The surface energy and mean nearest-neighbour distance of 8 films with (100) faces were computed with UPET 0.3.1, using PET-MAD-S 1.6, and are shown in the following table.

| crystal | crystal structure | film | surface energy (J/m²) | mean nearest-neighbour distance (Å) |
|---|---|---|---|---|
| Al5Ag(100) | C2/m | 7.1 Å | 1.024 | 2.822 |
| NbAl3(100) | I4/mmm | 5.8 Å | 2.158 | 2.700 |
| Nb2Mo3(100) | C2/m | 6.5 Å | 2.962 | 2.605 |
| NbMoSi4(100) | Cmmm | 9.2 Å | 2.136 | 2.579 |
| Zn4CdSe5(100) | I-4m2 | 8.2 Å | 0.410 | 2.427 |
| CrP2(100) | C2/m | 14.1 Å | 1.542 | 2.298 |
| CoSbS(100) | Pmn2_1 | 3.6 Å | 0.814 | 2.250 |
| AlGa4N5(100) | I-4 | 14.1 Å | 3.697 | 1.878 |

The mean nearest-neighbour distance does not follow the surface energy in any clear way here. No crystal in the table exceeds the mean nearest-neighbour distance of Al5Ag(100), which is 2.822 Å, and none falls below that of AlGa4N5(100), which is 1.878 Å.